### Calculated band gaps for crystals with the wurtzite structure

Here we compare 14 crystals with the wurtzite structure. We calculate their band gaps with HSEsol, using VASP. The calculations start from crystal structures that PBE has already relaxed. Unlike the other columns, the mean atomic mass is not a calculated result but follows from the formula.

```
crystal	band gap (eV)	mean atomic mass (u)
ZnSe	2.16	72
BeTe	2.88	68
CdSe	1.36	96
AlSb	1.56	74
InSb	0.00	118
ZnS	3.18	49
GaSb	0.41	96
GaP	2.01	50
AlN	5.33	20
BN	6.44	12
CuCl	2.26	49
CuBr	2.04	72
AgTe	0.00	118
BP	1.71	21
```

Each step down the group lowers the band gap: AlSb 1.56 eV, GaSb 0.41 eV, InSb 0.00 eV. Where the band gap is larger, the mean atomic mass tends to be lower. BeTe and BP break the tendency. The band gap is larger for BeTe (2.88 eV, against 1.71 eV), while the mean atomic mass is higher for BeTe (68 u, against 21 u). Compare also ZnSe and GaP: the band gap is 2.16 eV for ZnSe and 2.01 eV for GaP, so ZnSe has the larger band gap. The mean atomic mass, however, is higher for ZnSe (72 u) than for GaP (50 u).